Calculated values of outward shift of the neighbours and maximum shift of a host atom follow for 10 point defects in crystals that contain phosphorus. Method: PBEsol. Program: GPAW 26.7.0.

<table>
<tr><th>crystal</th><th>crystal structure</th><th>defect</th><th>mean outward shift of neighbours (Å)</th><th>max. shift of a host atom (Å)</th></tr>
<tr><td>B2PN</td><td>R3m</td><td>N vacancy, cell of 27 atoms</td><td>−0.38</td><td>1.7</td></tr>
<tr><td>AlInAsP</td><td>Pmm2</td><td>In vacancy, cell of 31 atoms</td><td>−0.31</td><td>0.6</td></tr>
<tr><td>AlIn3P4</td><td>P-43m</td><td>In vacancy, cell of 31 atoms</td><td>−0.26</td><td>0.3</td></tr>
<tr><td>Al5InAs5P</td><td>Cm</td><td>As vacancy (site 5 of 5), cell of 35 atoms</td><td>−0.25</td><td>1.0</td></tr>
<tr><td>In3As2P</td><td>P3m1</td><td>P vacancy, cell of 23 atoms</td><td>−0.21</td><td>0.7</td></tr>
<tr><td>Nb2AsP</td><td>Cm</td><td>Nb vacancy (site 4 of 4), cell of 23 atoms</td><td>−0.05</td><td>0.1</td></tr>
<tr><td>MgCuP</td><td>Pnma</td><td>Cu-on-P antisite, cell of 24 atoms</td><td>0.00</td><td>0.2</td></tr>
<tr><td>TaNbP2</td><td>Imm2</td><td>Ta-on-Nb antisite, cell of 36 atoms</td><td>0.00</td><td>0.0</td></tr>
<tr><td>B3SbAsP</td><td>P3m1</td><td>B vacancy (next to 1 As and 3 P), cell of 23 atoms</td><td>0.04</td><td>0.1</td></tr>
<tr><td>In5SbAs3P</td><td>Cm</td><td>Sb-on-As antisite (site 1 of 3), cell of 30 atoms</td><td>0.13</td><td>0.1</td></tr>
</table>

Of the crystals listed, the Sb-on-As antisite in In5SbAs3P has the largest outward shift of the neighbours (0.13 Å). The smallest belongs to the N vacancy in B2PN (−0.38 Å). A larger outward shift of the neighbours tends to go with a smaller maximum shift of a host atom, though not in every case. One exception: the As vacancy in Al5InAs5P has a larger outward shift of the neighbours than the In vacancy in AlInAsP, −0.25 Å against −0.31 Å, but a larger maximum shift of a host atom, 1.0 Å against 0.6 Å. The 3 crystals that contain aluminium have a mean outward shift of the neighbours of −0.27 Å. The others average −0.07 Å.